Films that contain oxygen: electron affinity, band gap and ionisation energy

With PBE in Quantum ESPRESSO, we calculate the electron affinity, band gap and ionisation energy of 10 films that contain oxygen and list them below. All structures here are relaxed beforehand with r2SCAN.

| crystal | crystal structure | film | electron affinity (eV) | band gap (eV) | ionisation energy (eV) |
|---|---|---|---|---|---|
| Cs2O(11-20) | R-3m | 4.1 Å | 1.3 | 0.760 | 2.065 |
| Sr2PdO3(001) | Immm | 6.4 Å | 2.6 | 0.267 | 2.825 |
| NaLaO2(11-20) | R-3m | 5.4 Å | 1.6 | 1.758 | 3.351 |
| LaCuO2(11-20) | R-3m | 7.6 Å | 1.5 | 2.051 | 3.585 |
| ZrO2(010) | P2_1/c | 7.8 Å | 1.7 | 2.020 | 3.681 |
| ZrSeO(100) | P4/nmm | 7.3 Å | 3.9 | 1.186 | 5.091 |
| Y2O3(010) | Pccn | 6.1 Å | 2.9 | 2.755 | 5.671 |
| PbSO3(010) | P2_1/m | 8.0 Å | 3.4 | 2.529 | 5.944 |
| In2O3(100) | C2/m | 17.4 Å | 5.5 | 0.809 | 6.296 |
| Nb2O5(110) | C2/m | 11.0 Å | 4.2 | 2.404 | 6.642 |

Of all entries, In2O3(100) shows the largest electron affinity (5.5 eV), while Cs2O(11-20) shows the smallest electron affinity (1.3 eV). Crystals with a larger electron affinity mostly have a higher ionisation energy as well. Sr2PdO3(001) and LaCuO2(11-20) break the tendency. The electron affinity is larger for Sr2PdO3(001) (2.6 eV, against 1.5 eV), while the ionisation energy is lower for Sr2PdO3(001) (2.825 eV, against 3.585 eV).